This table holds calculated minimum direct gaps for 9 crystals that contain sulfur. The method is PBEsol, and the program is FLEUR. Structures were relaxed beforehand with r2SCAN. The mean atomic mass is not a calculated result. It follows from the formula.

\begin{tabular}{lrrr}
\hline
crystal & structure & minimum direct gap (eV) & mean atomic mass (u) \\
\hline
Pb3SeS2 & P-3m1 & 0.31 & 127.4 \\
TlS & I4/mcm & 0.86 & 118.2 \\
BaS & rock salt & 2.25 & 84.7 \\
TiPt2SnS8 & C2/m & 0.66 & 67.8 \\
Rb2S & antifluorite & 2.30 & 67.7 \\
Zn3HgS4 & P3m1 & 0.76 & 65.6 \\
ZrSO & P4/nmm & 0.71 & 46.4 \\
Sc4S3O3 & P2/m & 0.18 & 32.4 \\
Be4S3O & P-43m & 2.34 & 18.5 \\
\hline
\end{tabular}

No clear link between mean atomic mass and minimum direct gap appears here. The mean atomic mass of TiPt2SnS8 (67.8 u) is close to that of Rb2S (67.7 u). Their minimum direct gaps, 0.66 eV and 2.30 eV, are not.